The volume per atom, shear modulus, bulk modulus and minimum optical phonon frequency of crystals that contain lutetium

Each of the 20 crystals that contain lutetium in the table has its volume per atom, shear modulus, bulk modulus and minimum optical phonon frequency from a calculation with SevenNet-0+D3(BJ), run in SevenNet.

| crystal | structure | volume per atom (Å³) | shear modulus (GPa) | bulk modulus (GPa) | min. optical phonon at Γ (cm⁻¹) |
|---|---|---|---|---|---|
| LuTaO4 | P2_1 | 11.54 | 86 | 177.5 | 97.66 |
| Lu4Ti3O12 | R-3 | 10.94 | 86 | 155.8 | 26.13 |
| Lu2InN3 | Immm | 13.04 | 84 | 157.4 | 103.04 |
| Lu2AlGaO6 | R3 | 11.28 | 81 | 188.0 | 135.26 |
| LuScAl2O6 | P2_1/c | 11.05 | 71 | 150.7 | -80.35 |
| LuGa2InO6 | P-3m1 | 11.84 | 68 | 171.0 | 74.82 |
| La2LuTaO7 | Cmmm | 14.43 | 68 | 138.7 | -130.53 |
| Lu2AsPO8 | I-4m2 | 12.01 | 63 | 151.1 | 93.93 |
| LuSbO4 | P2_12_12 | 12.46 | 62 | 159.2 | 95.70 |
| Lu2AlGaO6 | Cm | 12.00 | 59 | 154.3 | 30.04 |
| LuIn3O6 | R3 | 13.17 | 56 | 155.5 | 113.02 |
| La2LuAlO6 | R-3 | 12.66 | 56 | 160.7 | 67.75 |
| LuGaO3 | C2/m | 12.92 | 54 | 134.0 | 41.40 |
| LuAlSi2O7 | C2/m | 10.84 | 53 | 141.9 | 47.64 |
| LuScO3 | R-3c | 13.08 | 43 | 138.3 | -268.19 |
| Lu4NbGaO10 | Cc | 14.08 | 39 | 89.0 | 48.13 |
| LaLuY2O6 | P3m1 | 13.92 | 38 | 140.9 | 65.64 |
| Lu4P2O3 | P-6m2 | 16.75 | 28 | 107.7 | -105.57 |
| LiLuF4 | P2/c | 11.27 | 20 | 91.0 | 96.94 |
| LuTlAsCl | R3m | 27.41 | 14 | 35.7 | 45.63 |

As a rule, though not without exceptions, a higher shear modulus goes with a higher bulk modulus in this table. The tendency does not hold for LuScAl2O6 and La2LuAlO6. The shear modulus of LuScAl2O6 is higher (71 GPa against 56 GPa), but its bulk modulus is lower (150.7 GPa against 160.7 GPa).

For the bulk modulus, the mean is 147.9 GPa over the 17 crystals that contain oxygen and 94.7 GPa over all others. The bulk modulus ranges from 35.7 GPa for LuTlAsCl to 188.0 GPa for Lu2AlGaO6 (R3). A negative value in the frequency column is an imaginary frequency by convention. It indicates that this form of the structure is not stable.